I calculated work function and density of states near the Fermi level for 12 films that contain nitrogen with PBE, using Quantum ESPRESSO. The results are collected in the table below.

```json
[
  {"crystal": "Ni3N(11-20)", "crystal structure": "P6_322", "film": "11.5 Å", "work function (eV)": 4.54, "DOS within 0.2 eV of the Fermi level (states/eV per atom)": 0.7},
  {"crystal": "NbWCN(11-20)", "crystal structure": "P3m1", "film": "5.9 Å", "work function (eV)": 4.29, "DOS within 0.2 eV of the Fermi level (states/eV per atom)": 0.6},
  {"crystal": "TaW2N3(10-10)", "crystal structure": "–", "film": "8 Å, Ta at the surface", "work function (eV)": 4.25, "DOS within 0.2 eV of the Fermi level (states/eV per atom)": 0.7},
  {"crystal": "MoN(11-20)", "crystal structure": "WC type", "film": "4.3 Å", "work function (eV)": 4.10, "DOS within 0.2 eV of the Fermi level (states/eV per atom)": 0.8},
  {"crystal": "Nb3VN4(11-20)", "crystal structure": "P-6m2", "film": "7.3 Å", "work function (eV)": 4.06, "DOS within 0.2 eV of the Fermi level (states/eV per atom)": 0.6},
  {"crystal": "Nb2CN(11-20)", "crystal structure": "P3m1", "film": "4.9 Å", "work function (eV)": 3.88, "DOS within 0.2 eV of the Fermi level (states/eV per atom)": 0.4},
  {"crystal": "Nb5VN3(010)", "crystal structure": "Cm", "film": "13.7 Å", "work function (eV)": 3.82, "DOS within 0.2 eV of the Fermi level (states/eV per atom)": 0.7},
  {"crystal": "Nb4CN2(100)", "crystal structure": "I4/mmm", "film": "11.1 Å", "work function (eV)": 3.38, "DOS within 0.2 eV of the Fermi level (states/eV per atom)": 0.5},
  {"crystal": "ZrTi5N6(010)", "crystal structure": "C2/m", "film": "13.7 Å", "work function (eV)": 3.18, "DOS within 0.2 eV of the Fermi level (states/eV per atom)": 0.4},
  {"crystal": "Hf2TiN3(010)", "crystal structure": "Immm", "film": "4.5 Å", "work function (eV)": 2.77, "DOS within 0.2 eV of the Fermi level (states/eV per atom)": 0.6},
  {"crystal": "Zr2HfN3(001)", "crystal structure": "I4/mmm", "film": "13.8 Å", "work function (eV)": 2.19, "DOS within 0.2 eV of the Fermi level (states/eV per atom)": 0.3},
  {"crystal": "ZrHfN2(001)", "crystal structure": "I4_1/amd", "film": "9.1 Å", "work function (eV)": 2.15, "DOS within 0.2 eV of the Fermi level (states/eV per atom)": 0.4}
]
```

Of all the crystals, Ni3N(11-20) has the largest work function, at 4.54 eV, and ZrHfN2(001) has the smallest, at 2.15 eV. Crystals with a higher density of states near the Fermi level mostly have a larger work function as well. This does not hold for Hf2TiN3(010) and Nb2CN(11-20). Although Hf2TiN3(010) has the higher density of states near the Fermi level (0.6 states/eV per atom against 0.4 states/eV per atom), its work function of 2.77 eV is smaller than that of Nb2CN(11-20), 3.88 eV. Averaged over the 3 crystals that contain hafnium, the work function is 2.37 eV, against 3.94 eV for the remaining ones.